For 11 crystals that contain aluminium, we report the volume per atom and density as obtained from calculations with PET-OMat-S+D3(BJ), run in UPET 0.3.1. No calculation is needed for the mean atomic mass, which is obtained from the composition given by the formula.

| crystal | volume per atom (Å³) | mean atomic mass (u) | density (g/cm³) |
|---|---|---|---|
| AlTlSbP (P3m1) | 28.292 | 96 | 5.6 |
| AlGaIn2Sb2As2 (Cm) | 28.585 | 90 | 5.2 |
| Al3Ga2InAs6 (P1) | 23.690 | 65 | 4.6 |
| AlInAsP (Pm) | 24.079 | 62 | 4.3 |
| AlGa4InP6 (R3) | 21.029 | 51 | 4.0 |
| LaAlO3 (I4/mcm) | 10.886 | 43 | 6.5 |
| MgZrAl2O6 (P4/mmm) | 9.556 | 27 | 4.6 |
| AlB3P4 (P-6m2) | 18.155 | 23 | 2.1 |
| AlN (P4_2/mnm) | 10.838 | 20 | 3.1 |
| Al2O3 (Pbcn) | 8.402 | 20 | 4.0 |
| AlB5P3N3 (C2) | 14.622 | 18 | 2.0 |

- The volume per atom is largest for AlGaIn2Sb2As2, with 28.585 Å³, and smallest for Al2O3, with 8.402 Å³.
- Looking at the volume per atom and the mean atomic mass side by side, the two tend to increase together: a larger volume per atom mostly comes with a higher mean atomic mass.
- Set against MgZrAl2O6, AlB5P3N3 breaks the pattern: with 14.622 Å³ its volume per atom is larger than the 9.556 Å³ of MgZrAl2O6, but with 18 u its mean atomic mass is lower than the 27 u of MgZrAl2O6.
- Averaged over the 3 crystals that contain oxygen, the volume per atom is 9.615 Å³. For the remaining crystals the mean is 21.161 Å³.